# Comparing mean nearest-neighbour distance, density and formation energy among crystals that contain boron

We begin with a table of 8 crystals that contain boron. It shows the mean nearest-neighbour distance, density and formation energy of each crystal, calculated in VASP with rVV10.

| crystal | mean nearest-neighbour distance (Å) | density (g/cm³) | formation energy (eV/atom) |
|---|---|---|---|
| AlB2N3 (P-6m2) | 1.6005 | 2.31 | −0.595 |
| AlB2PN2 (Cm) | 1.6024 | 2.18 | −0.595 |
| InBN2 (C2/m) | 1.6321 | 5.45 | −0.033 |
| GaB3As2N2 (Pmm2) | 1.6462 | 3.96 | 0.152 |
| GaB2Sb3 (Imm2) | 2.3684 | 5.70 | 0.327 |
| GaBP2 (P-6m2) | 2.0994 | 2.79 | 0.446 |
| GaBAs2 (P-6m2) | 2.2120 | 4.02 | 0.652 |
| GaBSb2 (P-6m2) | 2.4298 | 4.69 | 0.876 |

Broadly speaking, the mean nearest-neighbour distance increases with the formation energy in this set, so that a higher formation energy generally means a larger mean nearest-neighbour distance. Not every crystal fits this picture. For GaBP2 the formation energy is 0.446 eV/atom, which is higher than the 0.327 eV/atom of GaB2Sb3, but for GaB2Sb3 the mean nearest-neighbour distance is 2.3684 Å, and that of GaBP2, 2.0994 Å, is smaller.